**Table of density of states near the Fermi level and distance to the site's neighbours for point defects in crystals that contain sulfur**

Below are calculated density of states near the Fermi level and distance to the site's neighbours for 16 point defects in crystals that contain sulfur. Method: PBEsol, program: GPAW.

\begin{tabular}{lrrrr}
\hline
crystal & crystal structure & defect & DOS within 0.4 eV of the Fermi level (states/eV per atom) & mean distance to neighbours (Å) \\
\hline
Cu3SbS4 & I-42m & 25\% N & 0.49 & 1.9634 \\
Ni3Sn2S2 & R-3m & 25\% As & 0.47 & 2.7178 \\
TaMoS4 & – & 25\% Sb, sheet & 0.32 & 2.6099 \\
Al2CS & R3m & 14.3\% P & 0.18 & 1.8038 \\
NbWS4 & – & 4.17\% P, sheet & 0.48 & 2.4206 \\
CaTi2S4 & P2/m & 25\% Pb & 0.42 & 2.7371 \\
Ti4TeS3 & P-6m2 & 25\% W & 0.75 & 2.4311 \\
YS & rock salt & Cl-doped, cell of 32 atoms & 0.46 & 2.8394 \\
TiS2 & – & 6.25\% Ta, sheet & 0.29 & 2.4331 \\
CuAsS & Pnma & Si-doped, cell of 24 atoms & 0.19 & 2.3371 \\
PdPtTeS & Pmm2 & 12.5\% Bi & 0.24 & 2.7895 \\
Ge3C2S2 & P3 & Sb-doped, cell of 28 atoms & 0.11 & 2.5512 \\
TaS2 & – & 14.3\% Nb, sheet & 0.44 & 2.4886 \\
CuS2 & Pa-3 & 6.25\% Se & 0.50 & 2.1840 \\
NaCu4S4 & P-3m1 & 25\% I & 0.36 & 2.8255 \\
NbS & WC type & 12.5\% Ta & 0.58 & 2.4942 \\
\hline
\end{tabular}

Distance to the site's neighbours and density of states near the Fermi level show no clear connection in this set of crystals. The density of states near the Fermi level runs from 0.11 states/eV per atom for Sb-doped Ge3C2S2 up to 0.75 states/eV per atom for Ti4TeS3 with 25% W.